## Films that contain oxygen: computed mean nearest-neighbour distance, minimum direct gap and electron affinity

The table below lists the mean nearest-neighbour distance, minimum direct gap and electron affinity of 6 films that contain oxygen, all calculated with HSE06 in the unnamed plane-wave code.

```
crystal,crystal structure,film,mean nearest-neighbour distance (Å),minimum direct gap (eV),electron affinity (eV)
ThZrTiO6(010),Cm,3.9 Å,1.9120,5.4,2.3
RbReO4(001),I4_1/a,9.7 Å,1.9283,6.0,2.7
Li3AlGa2O6(010),Cm,4.6 Å,1.7610,4.0,3.3
Mg2ZnCdO4(11-20),P3m1,6.7 Å,1.9358,3.0,3.4
SrSnO3(001),Pnma,11.4 Å,2.1102,2.9,4.0
SnO2(101),rutile,10.7 Å,2.0172,2.3,6.0
```

In most cases, a crystal with a larger electron affinity has a smaller minimum direct gap. Against this trend, RbReO4(001) has a larger electron affinity than ThZrTiO6(010) (2.7 eV and 2.3 eV), but a minimum direct gap that is larger, 6.0 eV as opposed to 5.4 eV. Among these crystals, the largest minimum direct gap belongs to RbReO4(001) (6.0 eV) and the smallest minimum direct gap to SnO2(101) (2.3 eV).